The table lists the outward shift of the neighbours, maximum shift of a host atom and gap between filled and empty levels of 19 sulfur vacancies, calculated with LDA in CP2K.

| crystal | crystal structure | defect | mean outward shift of neighbours (Å) | max. shift of a host atom (Å) | gap between filled and empty levels (eV) |
|---|---|---|---|---|---|
| Pb6Te2Se3S | P3m1 | S vacancy, cell of 47 atoms | −0.045 | 0.20 | 0.000 |
| Pb6SeS5 | P-3m1 | S vacancy (site 3 of 3), cell of 35 atoms | −0.074 | 0.08 | 0.000 |
| FeS2 | Pnnm | S vacancy, cell of 23 atoms | −0.002 | 0.20 | 0.000 |
| PbSnS2 | Amm2 | S vacancy (5-fold site), cell of 23 atoms | −0.111 | 0.40 | 0.000 |
| PbS | rock salt | S vacancy, cell of 53 atoms | −0.068 | 0.07 | 0.000 |
| GeSb2Te3S | R3m | S vacancy, cell of 27 atoms | −0.050 | 0.23 | 0.000 |
| SnSeS | I4_1md | S vacancy, cell of 23 atoms | 0.089 | 0.46 | 0.000 |
| Sn3Se2S | P-3m1 | S vacancy, cell of 23 atoms | −0.076 | 0.12 | 0.000 |
| MoS2 | P6_3/mmc | S vacancy, +0.75% biaxial strain in the (0001) plane, cell of 23 atoms | −0.018 | 0.04 | 0.031 |
| Ga3InSe3S | P3m1 | S vacancy, cell of 31 atoms | −0.067 | 0.07 | 0.111 |
| TiS3 | – | S vacancy (3-fold site), sheet, cell of 31 atoms | −0.987 | 0.99 | 0.124 |
| Sn2SeS3 | P3m1 | S vacancy (site 1 of 3), cell of 23 atoms | 0.027 | 0.61 | 0.203 |
| SnS2 | P6_3mc | S vacancy (site 1 of 2), cell of 23 atoms | 0.017 | 0.61 | 0.222 |
| In2Cu2SeS3 | C2 | S vacancy (site 1 of 2), cell of 31 atoms | 0.064 | 0.60 | 0.320 |
| Sn4Se3S5 | P3m1 | S vacancy (site 1 of 5), cell of 35 atoms | 0.090 | 0.60 | 0.476 |
| Ge2SeS | – | S vacancy, sheet, cell of 31 atoms | −0.319 | 0.42 | 0.549 |
| Cd4SeS3 | P3m1 | S vacancy (site 3 of 3), cell of 31 atoms | −0.252 | 0.76 | 1.021 |
| ZnCd3S4 | Cm | S vacancy (site 1 of 4), cell of 31 atoms | −0.063 | 0.68 | 1.195 |
| CdS | wurtzite | S vacancy, cell of 35 atoms | −0.307 | 0.64 | 1.535 |

For the 3 crystals that contain cadmium, the gap between filled and empty levels averages 1.250 eV. For the others it averages 0.127 eV. Broadly, maximum shift of a host atom and gap between filled and empty levels rise together, so a larger maximum shift of a host atom usually means a larger gap between filled and empty levels. The S vacancy in PbSnS2 goes against this: its maximum shift of a host atom is larger than that of the S vacancy in Ga3InSe3S (0.40 Å against 0.07 Å), yet its gap between filled and empty levels is smaller (0.000 eV against 0.111 eV).